This table shows the volume per atom and effective hole mass of 14 crystals that contain zinc. None of the values is measured: all were calculated in VASP 6.6.1 with rev-vdW-DF2.

\begin{tabular}{lrrr}
\hline
crystal & structure & volume per atom (Å³) & hole mass (mₑ) \\
\hline
ZnGe2SnO4 & Cm & 13.766 & 1.6 \\
ZnSn3O4 & R3m & 16.992 & 1.5 \\
ZnSn5O6 & P4mm & 17.759 & 1.2 \\
ZnCdH4O4 & P2/m & 9.101 & 1.2 \\
ZnPbNCl & P3m1 & 22.922 & 1.2 \\
ZnGeO2 & C2/m & 12.008 & 0.9 \\
Zn2GePbO4 & P4mm & 16.061 & 0.9 \\
Zn4SnTeSe4 & R3m & 25.902 & 0.6 \\
ZnPbSeS & P6\_3mc & 25.631 & 0.5 \\
ZnSnTe2 & Pmn2\_1 & 32.856 & 0.4 \\
Zn2SnTe3 & P3m1 & 33.534 & 0.4 \\
ZnPTe3 & R-3 & 28.238 & 0.3 \\
Zn4Te3Se & P4mm & 26.149 & 0.3 \\
Zn2TeS & P-4m2 & 24.111 & 0.2 \\
\hline
\end{tabular}

Crystals with a larger effective hole mass tend to have a smaller volume per atom. An exception is ZnSnTe2. Its effective hole mass (0.4 mₑ) is larger than that of Zn2TeS (0.2 mₑ), while its volume per atom (32.856 Å³) is larger than that of Zn2TeS (24.111 Å³).

The volume per atom ranges from 9.101 Å³ for ZnCdH4O4 to 33.534 Å³ for Zn2SnTe3. The mean volume per atom is 14.281 Å³ for the 6 crystals that contain oxygen, and 27.418 Å³ for those that do not.

Calculations of this kind do not tell us whether all of these crystals can actually be made, and some of them exist only on paper.